The table lists the formation energy, density and volume per atom of 16 crystals of space group Cm that contain arsenic, as calculated with r2SCAN in VASP.

| crystal | formation energy (eV/atom) | density (g/cm³) | volume per atom (Å³) |
|---|---|---|---|
| AlB3AsPN2 | −0.24 | 2.72 | 14.75 |
| Al4SbAs3 | −0.50 | 3.86 | 24.44 |
| Al5Ga3As8 | −0.56 | 4.29 | 22.83 |
| Al3Ga5As8 | −0.52 | 4.68 | 22.80 |
| In4B2As3P3 | −0.13 | 5.15 | 21.48 |
| AlGa2InSb3As | −0.26 | 5.18 | 28.92 |
| In6SbAs2P3 | −0.33 | 5.19 | 28.09 |
| AlGa3In2Sb3As3 | −0.31 | 5.30 | 27.58 |
| Ga2SbAs | −0.30 | 5.42 | 25.74 |
| Ga5Sb4As | −0.26 | 5.49 | 27.55 |
| GaIn5As6 | −0.39 | 5.50 | 27.52 |
| GaIn2SbAs2 | −0.32 | 5.53 | 28.55 |
| Ga3In2Sb4As | −0.26 | 5.55 | 29.94 |
| In4SbAs3 | −0.34 | 5.55 | 30.12 |
| GaIn4Sb4As | −0.26 | 5.58 | 32.47 |
| Ga2InBi2As | −0.13 | 6.76 | 30.61 |

A volume per atom of 32.47 Å³ is calculated for GaIn4Sb4As, the largest value in the table. The smallest, 14.75 Å³, belongs to AlB3AsPN2. Crystals with a larger volume per atom tend to have a higher density as well. AlGa2InSb3As does not follow this tendency. Compared with GaIn5As6, it has the larger volume per atom (28.92 Å³ against 27.52 Å³), but the lower density (5.18 g/cm³ against 5.50 g/cm³). Al4SbAs3 and In4B2As3P3 also run counter to the tendency, since for Al4SbAs3 a larger volume per atom (24.44 Å³ vs. 21.48 Å³ for In4B2As3P3) is accompanied by a lower density (3.86 g/cm³ vs. 5.15 g/cm³ for In4B2As3P3). The relation used is density = mean atomic mass / volume per atom. If the mass is expressed in u and the volume in Å³, a factor of 1.6605 converts the result to g/cm³. Averaged over the 3 crystals that contain phosphorus, the volume per atom is 21.44 Å³. Over the other crystals it is 27.62 Å³.

It cannot be concluded from these calculations that all of the crystals can be made. Several exist only on paper.